The table below lists the density, effective hole mass and effective electron mass of 11 crystals of three elements, all calculated with LDA in GPAW 26.7.0.

| crystal | density (g/cm³) | hole mass (mₑ) | electron mass (mₑ) |
|---|---|---|---|
| NbRuBi (half-Heusler) | 11.33 | 0.642 | 0.3 |
| BiSbO4 (Cmcm) | 8.31 | 1.142 | 0.9 |
| TiRhSb (half-Heusler) | 8.29 | 0.694 | 0.6 |
| TaAlC2 (P6_3mc) | 7.65 | 0.695 | 0.4 |
| TiPdGe (half-Heusler) | 7.60 | 0.819 | 1.1 |
| MoPbO4 (I4_1/a) | 7.29 | 1.217 | 0.9 |
| GaInP2 (R3m) | 4.59 | 0.160 | 0.1 |
| GaBS2 (P-6m2) | 3.64 | 0.730 | 0.5 |
| Al4As3P (Amm2) | 3.47 | 0.257 | 0.3 |
| NaSrP (P-62m) | 3.29 | 0.292 | 0.2 |
| Al3InP4 (P-43m) | 3.14 | 0.357 | 0.5 |

For effective hole mass, the extremes are MoPbO4 at 1.217 mₑ and GaInP2 at 0.160 mₑ, the former being the largest and the latter the smallest in the set. Where the effective hole mass is larger, the effective electron mass is mostly larger as well, though not in every case.

Compare TaAlC2 and Al3InP4. Although TaAlC2 has the larger effective hole mass (0.695 mₑ, with 0.357 mₑ for Al3InP4), its effective electron mass is smaller, at 0.4 mₑ against 0.5 mₑ. Of the crystals listed, 4 contain phosphorus. Their mean effective hole mass is 0.267 mₑ, whilst the others come to 0.848 mₑ.